Basal-plane lattice thermal conductivity at 300 K and elastic constant C44 results for crystals that contain copper

The following basal-plane lattice thermal conductivity at 300 K and elastic constant C44 values were obtained from UPET 0.3.1 calculations with PET-OMAD-S. The set comprised 8 crystals that contain copper.

| crystal | structure | basal-plane lattice thermal conductivity at 300 K (W/(m K)) | C44 (GPa) |
|---|---|---|---|
| Cu3SbTe4 | I-42m | 3.3 | 23.9 |
| In2CuAsTe2 | I-4m2 | 8.4 | 28.2 |
| InCuSe2 | I-42d | 5.6 | 29.9 |
| In2CuAsS2 | I-4m2 | 8.0 | 30.0 |
| CuInS2 | P-4m2 | 9.6 | 32.3 |
| AlCuO2 | P6_3/mmc | 46.3 | 33.4 |
| YCuO2 | P6_3/mmc | 15.9 | 37.3 |
| Zn2AlCuS4 | I-42m | 14.3 | 47.4 |

The basal-plane lattice thermal conductivity at 300 K was highest for AlCuO2 (46.3 W/(m K)) and lowest for Cu3SbTe4 (3.3 W/(m K)). In most cases, the crystals with the higher basal-plane lattice thermal conductivity at 300 K also showed the higher elastic constant C44. AlCuO2 and Zn2AlCuS4 went against this trend. AlCuO2 had the higher basal-plane lattice thermal conductivity at 300 K of the two (46.3 W/(m K) against 14.3 W/(m K)), yet its elastic constant C44 was lower: 33.4 GPa against 47.4 GPa. A mean basal-plane lattice thermal conductivity at 300 K of 7.9 W/(m K) was found for the 4 crystals that contain indium, compared with 19.9 W/(m K) for the remainder.